# Calculated band gaps of crystals that contain lanthanum

The following data cover 6 crystals that contain lanthanum. Their band gaps were calculated with WC, using SIESTA. Before these calculations, the crystal structures were relaxed with HSE06. The column of mean atomic mass follows directly from each formula rather than from the calculations.

```
crystal,structure,mean atomic mass (u),band gap (eV)
LaYSi2O7,C2,36.00,4.7
LaYSi2O7,C2/m,36.00,4.6
LaYSi2O7,C2/c,36.00,4.6
LaLuO3,Pnma,72.38,4.2
LaLuS3,Pnma,82.01,2.1
LaLuSe3,Pnma,110.16,1.8
```

There is a general tendency for a larger band gap to be accompanied by a lower mean atomic mass. Replacing one element by the next in its group lowers the band gap each time: LaLuO3 4.2 eV, LaLuS3 2.1 eV, LaLuSe3 1.8 eV.